The table lists the Fermi velocity, density of states near the Fermi level, maximum zone-centre phonon frequency without LO shift and mean nearest-neighbour distance of 7 crystals of space group Cmmm that contain molybdenum, calculated with PBE in VASP.

| crystal | mean Fermi velocity (×10⁵ m/s) | DOS within 0.2 eV of the Fermi level (states/eV per atom) | max. phonon at Γ, no LO shift (cm⁻¹) | mean nearest-neighbour distance (Å) |
|---|---|---|---|---|
| NbMo3 | 6.753 | 0.513 | 252.13 | 2.729 |
| AgMo3 | 5.615 | 0.691 | 242.99 | 2.715 |
| TaMo | 6.502 | 0.725 | 213.99 | 2.762 |
| AgMo | 5.431 | 0.732 | 197.17 | 2.663 |
| TiMo3 | 4.269 | 0.903 | 248.07 | 2.717 |
| HfMo | 5.298 | 1.066 | 169.30 | 2.790 |
| TiMo | 4.364 | 1.218 | 229.34 | 2.674 |

At 1.218 states/eV per atom, the density of states near the Fermi level of TiMo is the highest in the set, and at 0.513 states/eV per atom, that of NbMo3 is the lowest. Where the density of states near the Fermi level is higher, the Fermi velocity is usually lower. TaMo and AgMo3 run against this tendency: TaMo has the higher density of states near the Fermi level (0.725 states/eV per atom against 0.691 states/eV per atom), yet its Fermi velocity is higher, 6.502 ×10⁵ m/s against 5.615 ×10⁵ m/s.